This table presents the mean nearest-neighbour distance and lattice parameter b of 7 crystals of space group Immm that contain nitrogen. The values were computed with PBE using SIESTA 5.4.2.

| crystal | mean nearest-neighbour distance (Å) | b (Å) |
|---|---|---|
| YIn2N3 | 2.3665 | 4.88 |
| YAl2N3 | 2.0902 | 4.62 |
| YSc2N3 | 2.2798 | 4.68 |
| Y2In3N5 | 2.3780 | 4.86 |
| In3Sb2N | 2.6043 | 5.29 |
| In3P2N | 2.5492 | 5.36 |
| In3As2N | 2.5901 | 5.52 |

Among the crystals in the table, In3Sb2N has the largest mean nearest-neighbour distance, at 2.6043 Å, while YAl2N3 has the smallest, at 2.0902 Å. A larger lattice parameter b is usually accompanied by a larger mean nearest-neighbour distance in this table. Not every pair follows the trend. YIn2N3, whose lattice parameter b is larger than that of Y2In3N5 (4.88 Å versus 4.86 Å), has a mean nearest-neighbour distance of 2.3665 Å, which is smaller than the 2.3780 Å found for Y2In3N5. Along the series In3P2N 2.5492 Å, In3As2N 2.5901 Å, In3Sb2N 2.6043 Å, which differ only in one element from the same group, the mean nearest-neighbour distance becomes larger at each step.